Crystals that contain rhodium: computed Fermi velocity and density of states near the Fermi level

We calculated the Fermi velocity and density of states near the Fermi level of 6 crystals that contain rhodium. The method was r2SCAN, and the program was Quantum ESPRESSO. The results are in the table. Before these calculations, the structures were relaxed with PBEsol. We did not calculate the mean atomic mass. We read it off the chemical formula.

| crystal | structure | mean Fermi velocity (×10⁵ m/s) | DOS within 0.2 eV of the Fermi level (states/eV per atom) | mean atomic mass (u) |
|---|---|---|---|---|
| Hf2VRh | P4/mmm | 3.4 | 0.96 | 128 |
| PdRh | P4/mmm | 3.7 | 1.65 | 105 |
| Fe2CoRh | P4/mmm | 4.2 | 0.47 | 68 |
| CuRh | CsCl type | 4.8 | 0.67 | 83 |
| CoRh | WC type | 4.9 | 0.73 | 81 |
| Al3Rh | Cu3Au type | 6.8 | 0.28 | 46 |

We saw a tendency in the table. Where the mean atomic mass was higher, the density of states near the Fermi level was mostly higher too. An exception appeared with Hf2VRh. Its mean atomic mass of 128 u exceeded the 105 u of PdRh. Its density of states near the Fermi level of 0.96 states/eV per atom was nonetheless lower than that of PdRh, which was 1.65 states/eV per atom. Of all the crystals, PdRh reached the highest density of states near the Fermi level: 1.65 states/eV per atom. Al3Rh had the lowest density of states near the Fermi level: 0.28 states/eV per atom.